Calculated Young's modulus, maximum zone-centre phonon frequency without LO shift, transverse speed of sound and longitudinal speed of sound of crystals of three elements

We calculate the Young's modulus, maximum zone-centre phonon frequency without LO shift, transverse speed of sound and longitudinal speed of sound of 16 crystals of three elements with PET-OMAD-S, using UPET, and collect the results in the table below.

| crystal | structure | Young's modulus (GPa) | max. phonon at Γ, no LO shift (cm⁻¹) | transverse speed of sound (km/s) | longitudinal speed of sound (km/s) |
|---|---|---|---|---|---|
| TiSi5N8 | F-43m | 387.4 | 984 | 6.1 | 10.8 |
| NbGaC2 | P-3m1 | 169.0 | 668 | 3.2 | 6.5 |
| HfTiN2 | Pmmn | 381.9 | 580 | 3.9 | 6.8 |
| Mo6BC3 | Amm2 | 308.2 | 575 | 3.5 | 7.0 |
| LiGaC | half-Heusler | 270.9 | 535 | 4.9 | 7.6 |
| TaMoSi | Fmmm | 270.5 | 448 | 3.1 | 5.6 |
| In3BSb4 | P-43m | 59.5 | 443 | 2.0 | 3.7 |
| NbW3Si8 | P2/m | 367.6 | 401 | 4.2 | 6.8 |
| NbMoSi4 | C2/m | 317.0 | 376 | 4.7 | 7.7 |
| YSc3P4 | R-3m | 152.3 | 353 | 4.1 | 6.8 |
| PdSiGe | P31m | 101.9 | 333 | 2.3 | 4.7 |
| In4Sb3P | Pmm2 | 53.5 | 292 | 1.9 | 3.6 |
| CsInS2 | R-3m | 54.4 | 276 | 2.1 | 3.9 |
| Ge7Sn3Pb2 | Cm | 54.3 | 237 | 1.8 | 3.5 |
| CuPtSb2 | P-3m1 | 90.5 | 211 | 1.8 | 3.7 |
| La2CdPb | Amm2 | 48.7 | 130 | 1.5 | 3.0 |

In general, a higher Young's modulus goes with a higher maximum zone-centre phonon frequency without LO shift in this table. The tendency breaks for NbW3Si8 and NbGaC2. With 367.6 GPa against 169.0 GPa, the Young's modulus of NbW3Si8 is higher, yet its maximum zone-centre phonon frequency without LO shift (401 cm⁻¹) is lower than that of NbGaC2 (668 cm⁻¹). TiSi5N8 has the highest maximum zone-centre phonon frequency without LO shift in the table, 984 cm⁻¹, and La2CdPb has the lowest, 130 cm⁻¹.